Crystals of space group Cm that contain oxygen: calculated effective electron mass, minimum direct gap and effective hole mass

Below are calculated values of the effective electron mass, minimum direct gap and effective hole mass for 14 crystals of space group Cm that contain oxygen. The method is PBEsol, and the program is the unnamed code.

```
crystal     electron mass (mₑ)  minimum direct gap (eV)  hole mass (mₑ)
Al3GaO6                   0.35                     4.07             3.7
ZrHfGe2O8                 0.53                     3.98             2.6
AlGaIn2O6                 0.22                     1.54             2.6
Mg5ZnO6                   0.32                     2.88             2.5
TaVMoO8                   1.12                     1.53             2.3
Sc2SiSnO7                 0.61                     4.10             2.1
NbVO5                     1.28                     2.00             2.1
YAl2InO6                  0.32                     2.73             1.7
AlIn3O6                   0.19                     1.25             1.5
La2SiGeO7                 0.53                     4.34             1.5
Zn4Cd3SnO8                0.75                     1.22             1.0
ZnSn5O6                   0.62                     0.98             0.9
MgZn4CdO6                 0.15                     0.73             0.5
MgZn6CdO8                 0.15                     0.77             0.5
```

- Al3GaO6 and Sc2SiSnO7 have nearly the same minimum direct gap, 4.07 eV and 4.10 eV. Their effective hole mass differs clearly, 3.7 mₑ against 2.1 mₑ.
- As a tendency, the effective hole mass is larger in crystals whose minimum direct gap is larger. This does not hold for every pair.
- La2SiGeO7 does not fit the pattern when set beside AlGaIn2O6. Its minimum direct gap is larger (4.34 eV against 1.54 eV). Its effective hole mass is smaller (1.5 mₑ against 2.6 mₑ).
- The 3 crystals that contain cadmium have a mean effective hole mass of 0.7 mₑ. For the others, the mean is 2.1 mₑ.